Values of formation energy and net spin moment per atom outside the frozen 4f shells for 10 crystals that contain antimony follow. They were calculated with PBE in VASP. The mean atomic mass requires no calculation, only the formula.

| crystal | structure | formation energy (eV/atom) | net moment per atom, without frozen 4f (μB) | mean atomic mass (u) |
|---|---|---|---|---|
| Tb5Ni2Sb | I4/mcm | −0.530 | 0.00 | 129.2 |
| NdNi2Sb2 | P4/nmm | −0.638 | 0.00 | 101.0 |
| Na2NdCrSb2 | C2/m | −0.303 | 0.00 | 81.0 |
| Tm6Ni2Sb | Immm | −0.462 | 0.00 | 139.2 |
| Tb3Ni2Bi2Sb | P6_3/mmc | −0.692 | 0.00 | 141.7 |
| Tb4MnSb2 | I4/m | −0.522 | 0.10 | 133.5 |
| HoCo2Sb2 | I4/mmm | −0.351 | 0.31 | 105.3 |
| NdCrSb3 | Pbcm | −0.461 | 0.47 | 112.3 |
| Nd4HoMn2Sb | I4/mcm | −0.191 | 0.51 | 121.7 |
| DyFeSb3 | P6_3/mmc | −0.148 | 0.54 | 116.7 |

Crystals with a larger net spin moment per atom outside the frozen 4f shells mostly have a higher formation energy. The trend does not hold for Tb4MnSb2 and Na2NdCrSb2. Tb4MnSb2 has the larger net spin moment per atom outside the frozen 4f shells, 0.10 μB against 0.00 μB, but its formation energy is lower, −0.522 eV/atom against −0.303 eV/atom. The mean net spin moment per atom outside the frozen 4f shells is 0.00 μB among the 4 crystals that contain nickel and 0.32 μB among the others.